Let's look at 17 point defects in crystals that contain antimony. We use VASP with PBE to calculate their change in volume per atom and distance to the site's neighbours, and the table sums them up.

| crystal | crystal structure | defect | change in volume (%) | mean distance to neighbours (Å) |
|---|---|---|---|---|
| ScSbO4 | Cmmm | Mn-doped, cell of 24 atoms | -1.181 | 2.04 |
| B6Sb5N | P31m | Cd-doped, cell of 36 atoms | 4.146 | 2.12 |
| Ga2SbP | R3m | 25% S | 1.852 | 2.48 |
| AlGaBiSb | P3m1 | 11.1% Si, +0.75% biaxial strain in the (0001) plane | -0.999 | 2.48 |
| AlInSbP | Pmm2 | Si-doped, cell of 32 atoms | -1.312 | 2.50 |
| Al3SbAs2 | P3m1 | 25% Se | -1.439 | 2.51 |
| Ga7Sb3As3P | P1 | Si-doped, cell of 28 atoms | 0.932 | 2.51 |
| Ga3SbP2 | P3m1 | 16.7% Cd | 3.046 | 2.56 |
| CoSb3 | Im-3 | 25% Ni | 1.201 | 2.58 |
| AlGa3Sb3As | P3m1 | 16.7% Se | -1.865 | 2.58 |
| GaIn3Sb4 | Cm | 6.25% S | -1.013 | 2.69 |
| AlIn2Sb2As | P3m1 | 25% Mg | -1.335 | 2.72 |
| RuSbAs | Pmn2_1 | Pb-doped, −1% biaxial strain in the (010) plane, cell of 24 atoms | 1.185 | 2.73 |
| ZnSiSb2 | P3m1 | 11.1% Ga | 0.103 | 2.74 |
| AlIn2Sb3 | P3m1 | Ga-doped, cell of 24 atoms | 0.015 | 2.76 |
| Ga2InSbP2 | P3m1 | Pb-doped, cell of 24 atoms | -1.524 | 2.99 |
| Mo3Sb7 | Im-3m | Pb-doped, cell of 40 atoms | 0.506 | 3.04 |

- Of all these crystals, AlGa3Sb3As with 16.7% Se shows the smallest change in volume per atom at -1.865 %, while Cd-doped B6Sb5N reaches 4.146 %, the largest change in volume per atom here.
- Knowing the distance to the site's neighbours of a crystal here tells us little about its change in volume per atom.
- The distance to the site's neighbours doesn't separate Ga2SbP with 25% S from Al3SbAs2 with 25% Se (2.48 Å against 2.51 Å), but the change in volume per atom does: 1.852 % against -1.439 %.